**Volume per atom, transverse speed of sound and elastic constant C44 in a set of crystals that contain phosphorus**

I calculated the volume per atom, transverse speed of sound and elastic constant C44 of 10 crystals that contain phosphorus with PBE in GPAW and list the results in the table below.

```
crystal	structure	volume per atom (Å³)	transverse speed of sound (km/s)	C44 (GPa)
K2Sn2SbP	P3m1	33.9	2.0	13.54
K2Ca2AsP	P4mm	32.9	2.2	5.85
Sc2PBr3	P4/mmm	25.6	2.9	17.37
Al2SbP	P-4m2	25.1	3.3	45.22
Al4SbAsP2	P-42m	23.7	3.5	49.88
Al3As2P	P3m1	22.7	3.6	37.05
Ga2BP3	P3m1	18.1	4.0	54.64
Nb2BP	P6_3/mmc	14.1	4.6	201.17
LiBeP	P4/nmm	13.1	4.7	41.60
Al4PN3	P-43m	12.9	5.4	114.16
```

K2Sn2SbP shows the largest volume per atom in the table, 33.9 Å³, while Al4PN3 shows the smallest, 12.9 Å³. I find that the ranking by volume per atom reverses the ranking by transverse speed of sound without exception. Among the crystals, 3 contain antimony. Their mean volume per atom is 27.6 Å³, compared with 19.9 Å³ for the others.